# On the density and volume per atom of crystals that contain platinum

For 20 crystals that contain platinum, the density and volume per atom were computed with VASP using PBE. The values are collected in the table below. As for the mean atomic mass, it follows from the formula alone and is not a product of the calculations.

```
crystal,mean atomic mass (u),density (g/cm³),volume per atom (Å³)
FePt3 (C2/m),160.3,17.83,14.9
Fe5Pd3Pt2 (R-3m),98.9,11.52,14.3
Co3Ni2Pt2 (I4/mmm),97.8,13.08,12.4
NiPt2Ru (P4/mmm),137.5,16.25,14.0
CuPt (Cmmm),129.3,15.11,14.2
Ni3Pd2PtSi3 (Amm2),74.3,9.62,12.8
TaNbPt6 (P4/mmm),180.5,18.78,16.0
LaPt2Sn (P4/mmm),161.9,12.29,21.9
NiCuPt (half-Heusler),105.8,11.74,15.0
Fe5Pt (P-3m1),79.1,10.23,12.8
Co2PdPt (Pmmm),104.8,12.99,13.4
NaPt3B (P6/mmm),123.8,13.60,15.1
Rb3PtO2 (P4_2/mnm),80.6,5.06,26.5
Fe2NiPtB2 (Fmm2),64.5,10.76,10.0
Ni2PdPtSi4 (Pm),66.4,7.99,13.8
Au6Pt6W3Mo (I4mm),187.5,18.83,16.5
PdPtTe2 (R3m),139.2,9.75,23.7
Pt3As (I4/mmm),165.0,16.85,16.3
Ni2Pt (I4/mmm),104.2,13.70,12.6
PtBi4 (P4/nbm),206.2,11.80,29.0
```

No crystal in the table exceeds PtBi4 in volume per atom (29.0 Å³), and none falls below Fe2NiPtB2 (10.0 Å³). Broadly speaking, volume per atom and mean atomic mass move together: the crystals whose volume per atom is larger mostly show a higher mean atomic mass.

A comparison of Rb3PtO2 with FePt3 runs the other way. With 26.5 Å³ against 14.9 Å³, the volume per atom of Rb3PtO2 is larger, while its mean atomic mass, 80.6 u against 160.3 u, is lower. Averaged over the 7 crystals that contain nickel, the volume per atom is 12.9 Å³, whereas the others average 18.0 Å³. Similar as they are in volume per atom (14.0 Å³ for NiPt2Ru, 13.8 Å³ for Ni2PdPtSi4), these two crystals are far apart in mean atomic mass (137.5 u and 66.4 u).